The data set covers 7 films that contain germanium. For each of them the mean nearest-neighbour distance and band gap were calculated in the unnamed plane-wave code with r2SCAN+D3(BJ), and the results are listed in the table.

| crystal | crystal structure | film | mean nearest-neighbour distance (Å) | band gap (eV) |
|---|---|---|---|---|
| GeO2(10-11) | P3_121 | 10.3 Å | 1.7070 | 1.419 |
| SiGeO4(010) | Cmmm | 9.2 Å | 1.7893 | 2.846 |
| Ag2GeTeS2(010) | Imm2 | 11.9 Å | 2.3637 | 0.547 |
| Ag2HgGeSe4(100) | I-42m | 5.9 Å | 2.4126 | 1.415 |
| Zn2GeSnAs4(100) | I-4 | 8.6 Å | 2.4401 | 0.293 |
| Zr2SiGe(100) | Pmn2_1 | 11.5 Å | 2.5962 | 0.000 |
| TaSiGe(001) | – | 8 Å, Ge at the surface | 2.6446 | 0.000 |

As a rule, though not without exceptions, the crystals whose band gap is larger are those whose mean nearest-neighbour distance is smaller. An example that runs the other way is SiGeO4(010), whose band gap of 2.846 eV is larger than the 1.419 eV of GeO2(10-11), while its mean nearest-neighbour distance, 1.7893 Å, is larger than the 1.7070 Å found for GeO2(10-11). With band gaps of 1.419 eV and 1.415 eV, GeO2(10-11) and Ag2HgGeSe4(100) are almost alike in this respect, yet their mean nearest-neighbour distances differ clearly, at 1.7070 Å and 2.4126 Å.